**Calculated Young's modulus, elastic constant C11 and lattice parameter a of crystals of space group P-3m1 that contain nitrogen**

The table below gives the Young's modulus, elastic constant C11 and lattice parameter a of 10 crystals of space group P-3m1 that contain nitrogen, which I calculated with PET-OMAD-S in UPET.

| crystal | Young's modulus (GPa) | C11 (GPa) | a (Å) |
|---|---|---|---|
| Ti2VCN2 | 415.18 | 494 | 2.960 |
| YGa2N3 | 202.26 | 327 | 3.178 |
| LaGa2N3 | 229.69 | 358 | 3.235 |
| ScIn2N3 | 253.52 | 334 | 3.260 |
| LaSc2N3 | 199.41 | 227 | 3.299 |
| Zn2PbN2 | 132.04 | 189 | 3.474 |
| MgCu2N2 | 123.64 | 217 | 3.176 |
| ZrTaN2 | 408.63 | 441 | 2.995 |
| HfW2N3 | 329.19 | 506 | 3.086 |
| LaIn2N3 | 237.11 | 298 | 3.425 |

- HfW2N3 has the highest elastic constant C11 in the table, at 506 GPa, and Zn2PbN2 the lowest, at 189 GPa.
- On the whole, the Young's modulus rises with the elastic constant C11, though not for every pair.
- YGa2N3 goes against this. Its elastic constant C11 is higher than that of LaIn2N3 (327 GPa against 298 GPa), yet its Young's modulus is lower (202.26 GPa against 237.11 GPa).